Using GPAW with PBE, volume per atom, Fermi velocity and density of states near the Fermi level were computed for 12 crystals that contain hafnium, and these values make up the table below.

\begin{tabular}{lrrr}
\hline
crystal & volume per atom (Å³) & mean Fermi velocity (×10⁵ m/s) & DOS within 0.2 eV of the Fermi level (states/eV per atom) \\
\hline
LuHf (WC type) & 25.15 & 2.8 & 1.262 \\
HfTa (P4/mmm) & 20.37 & 4.3 & 1.393 \\
HfP (NiAs type) & 18.56 & 4.4 & 0.538 \\
HfPt (CsCl type) & 18.55 & 6.3 & 0.802 \\
LiHfGa (P-6m2) & 17.30 & 3.6 & 0.565 \\
HfTaSi2 (Cmmm) & 16.77 & 5.2 & 0.495 \\
Hf2SiC (R-3m) & 15.71 & 5.8 & 0.362 \\
Hf2PN (R-3m) & 14.82 & 4.1 & 0.228 \\
Hf2SN (P4/mmm) & 14.61 & 8.1 & 0.516 \\
ZrHfB2 (P4/mmm) & 14.43 & 6.4 & 0.573 \\
ZrHfCN (P3m1) & 12.40 & 5.1 & 0.319 \\
Hf2CN (R-3m) & 12.22 & 8.9 & 0.229 \\
\hline
\end{tabular}

The density of states near the Fermi level ranges from 0.228 states/eV per atom for Hf2PN up to 1.393 states/eV per atom for HfTa. As a rule, though not without exceptions, a larger volume per atom goes together with a higher density of states near the Fermi level in this table. Compare HfTaSi2 with ZrHfB2. With 16.77 Å³ against 14.43 Å³, HfTaSi2 has the larger volume per atom, and still its density of states near the Fermi level is lower: 0.495 states/eV per atom against 0.573 states/eV per atom. Splitting the table helps. For the 4 crystals that contain nitrogen, the mean density of states near the Fermi level is 0.323 states/eV per atom, and for the remaining ones it is 0.749 states/eV per atom.